Using PET-MAD-S 1.6 in UPET, we calculate the elastic constant C11, elastic constant C12, mean nearest-neighbour distance and elastic constant C13 for each of 11 crystals of space group P-6m2 that contain lead. The table shows the values.

```
crystal      C11 (GPa)  C12 (GPa)  mean nearest-neighbour distance (Å)  C13 (GPa)
Pt4GePb          164.9        242                                2.669     113.12
BaPtPb            84.5         75                                3.044      32.28
Ge2Pb             81.3         35                                2.570      29.04
Sr2Ag2PbAs        94.1         51                                2.943      22.79
KPb2PCl2          46.3         26                                3.011      22.10
RbPb2PBr2         41.5         23                                3.152      21.22
BaAlPb            73.6         24                                3.095      18.32
SnPbAs2           52.7         71                                2.818      17.96
SnPbP2            54.4         74                                2.723      17.20
Na8Li3InPb4       27.8         21                                3.116       9.19
Na8Al3InPb4       33.1         35                                3.124       8.15
```

- Crystals with a higher elastic constant C11 mostly have a smaller mean nearest-neighbour distance.
- BaPtPb and SnPbAs2 go against this tendency. The elastic constant C11 of BaPtPb is higher (84.5 GPa against 52.7 GPa), yet its mean nearest-neighbour distance is larger (3.044 Å against 2.818 Å).
- A second exception involves Sr2Ag2PbAs and Ge2Pb: Sr2Ag2PbAs has the higher elastic constant C11 (94.1 GPa against 81.3 GPa), yet its mean nearest-neighbour distance is larger than that of Ge2Pb (2.943 Å against 2.570 Å).
- Of all entries, RbPb2PBr2 shows the largest mean nearest-neighbour distance (3.152 Å) and Ge2Pb the smallest mean nearest-neighbour distance (2.570 Å).